### Computed values of surface energy and minimum direct gap for films that contain oxygen

Listed below are 14 films that contain oxygen with their surface energy and minimum direct gap. The values were calculated in GPAW 26.7.0 at the LDA level.

```
crystal         crystal structure    film  surface energy (J/m²)  minimum direct gap (eV)
LuOF(0001)                   R-3m  18.6 Å                  1.301                     4.87
HfTiO4(100)                 I-4m2   3.9 Å                  0.903                     4.04
SiO2(001)                P4_12_12   8.6 Å                  2.244                     3.72
BaCO3(001)                   Pnma   4.4 Å                  0.623                     3.70
ZrO2(100)                P4_2/nmc   7.1 Å                  1.362                     3.52
Si2N2O(010)                Cmc2_1  11.0 Å                  2.336                     3.25
MgO(110)              zinc blende  11.2 Å                  1.574                     3.20
Ta2O5(110)                   Cmmm  11.0 Å                  0.861                     2.77
Ba2SnO4(001)               I4/mmm  13.2 Å                  0.631                     2.76
MgZnO2(010)                    Cm   8.1 Å                  1.427                     2.11
HfSnO4(100)                  Cmmm  13.4 Å                  1.225                     1.71
SnSiO4(010)                  Cmmm  12.8 Å                  1.467                     1.70
MgZn3O4(11-20)               P3m1   8.0 Å                  1.324                     1.69
Cu3AgO2(110)                 Cmce   8.7 Å                  1.119                     0.22
```

The minimum direct gap and the surface energy appeared unrelated across the table. For SiO2(001) the minimum direct gap was 3.72 eV and the surface energy 2.244 J/m². For BaCO3(001) the minimum direct gap was almost the same, 3.70 eV, while the surface energy was clearly different, 0.623 J/m². The calculated minimum direct gap was largest for LuOF(0001) (4.87 eV) and smallest for Cu3AgO2(110) (0.22 eV).